# Current results on minimum direct gaps for crystals that contain magnesium

The table below lists the minimum direct gaps I have calculated so far for 12 crystals that contain magnesium, using PBE in Quantum ESPRESSO. All structures were relaxed beforehand with LDA, and I kept them fixed for the calculations reported here. I list the mean atomic mass for reference. It comes from the chemical formula, not from the calculations.

| crystal | structure | mean atomic mass (u) | minimum direct gap (eV) |
|---|---|---|---|
| Mg2CdHg2Te5 | I-4m2 | 120.0 | 0.654 |
| MgZnSe2 | P6_3mc | 61.9 | 1.799 |
| MgTiBi2O6 | R3 | 58.6 | 2.712 |
| MgHf2ZnO6 | R3 | 54.3 | 4.876 |
| MgCdS2 | P3m1 | 50.2 | 2.115 |
| MgZn4CdS6 | R3m | 49.2 | 1.827 |
| MgZnSn2O6 | R3 | 42.3 | 2.294 |
| MgZnGe2O6 | R3 | 33.1 | 3.416 |
| MgZnO2 | P-4m2 | 30.4 | 2.153 |
| MgZnSi2O6 | R3 | 24.2 | 5.092 |
| MgF2 | rutile | 20.8 | 7.444 |
| MgO | rock salt | 20.2 | 5.126 |

I find the largest minimum direct gap for MgF2, at 7.444 eV, and the smallest minimum direct gap for Mg2CdHg2Te5, at 0.654 eV. As far as I can see, the minimum direct gap tends to run against the mean atomic mass: where the mean atomic mass is higher, the minimum direct gap is usually smaller.

The trend fails for MgHf2ZnO6 and MgZnO2. MgHf2ZnO6 leads in mean atomic mass, 54.3 u to 30.4 u, and yet its minimum direct gap of 4.876 eV is larger than the 2.153 eV of MgZnO2. The same kind of exception appears for MgTiBi2O6 and MgZn4CdS6. With 58.6 u, the mean atomic mass of MgTiBi2O6 is higher than the 49.2 u of MgZn4CdS6, yet the minimum direct gap of MgTiBi2O6, 2.712 eV, is larger than that of MgZn4CdS6, 1.827 eV.